Calculations with MACE-MPA-0 in MACE 0.3.16 gave the Poisson's ratio and formation energy shown here for 19 crystals that contain oxygen. The calculations say nothing about whether all of these crystals can be prepared. Some are purely hypothetical.

| crystal | Poisson's ratio | formation energy (eV/atom) |
|---|---|---|
| ZrO2 (Pbca) | 0.33 | -3.4911 |
| La3TiO6 (Pm) | 0.35 | -3.4351 |
| NaLiSc2Hf4O12 (Pm) | 0.25 | -3.4100 |
| BaCaZr2O6 (Pmm2) | 0.30 | -3.3351 |
| La2YScO6 (P-3m1) | 0.41 | -3.2989 |
| Sr2HfTaO6 (C2/m) | 0.36 | -3.2669 |
| ScNbO4 (C2/c) | 0.35 | -3.1403 |
| TaNbAl2O8 (Immm) | 0.27 | -2.9588 |
| SrO (P6_3/mmc) | 0.31 | -2.8118 |
| NaLiAl2O4 (Pc) | 0.23 | -2.7712 |
| NaZr2BiO6 (C2/m) | 0.26 | -2.6124 |
| SrGaBO4 (Pnma) | 0.30 | -2.5987 |
| HfSiSn2O8 (Cmmm) | 0.27 | -2.4396 |
| Mg3CdO4 (Pm-3m) | 0.27 | -2.2902 |
| CdSiO3 (R-3c) | 0.29 | -1.9833 |
| SiCO4 (F-43m) | 0.33 | -1.8353 |
| MgCdS2O8 (Amm2) | 0.29 | -1.7968 |
| Ru3PbO8 (C2/m) | 0.33 | -1.1013 |
| ZnCdSeO (I2_12_12_1) | 0.37 | -0.9531 |

Sorting the entries by formation energy does not bring the Poisson's ratio into any clear order. The highest Poisson's ratio in the table belongs to La2YScO6 (0.41), the lowest Poisson's ratio to NaLiAl2O4 (0.23).